## A table of band gaps for crystals that contain strontium

The table gives calculated band gaps for 10 crystals that contain strontium. The calculations were done in VASP at the r2SCAN level. The mean atomic mass in the table is not a calculated result, since it follows directly from the formula.

| crystal | structure | mean atomic mass (u) | band gap (eV) |
|---|---|---|---|
| SrZnAu5 | I-4m2 | 162.55 | 0.0 |
| Ba7Sr | Fm-3m | 131.12 | 0.0 |
| SrPdPt | P-4m2 | 129.71 | 0.0 |
| SrMgCdBiSb | P3m1 | 111.02 | 0.6 |
| SrSn2As2 | R-3m | 94.98 | 0.0 |
| Sr3As4 | Fdd2 | 80.36 | 0.9 |
| Sr2NbBiO6 | I4/m | 57.31 | 2.5 |
| Sr2CdWO6 | Imm2 | 56.75 | 3.4 |
| SrZrO3 | Pnma | 45.37 | 4.3 |
| KSrZrNbO6 | P4/nmm | 40.68 | 1.4 |

The 4 crystals that contain oxygen have a mean band gap of 2.9 eV, compared with 0.2 eV for the others. Crystals with a higher mean atomic mass mostly have a smaller band gap. This does not hold for Sr2CdWO6 and KSrZrNbO6, though: the mean atomic mass of Sr2CdWO6 is higher (56.75 u compared with 40.68 u), yet its band gap is larger than that of KSrZrNbO6 (3.4 eV compared with 1.4 eV).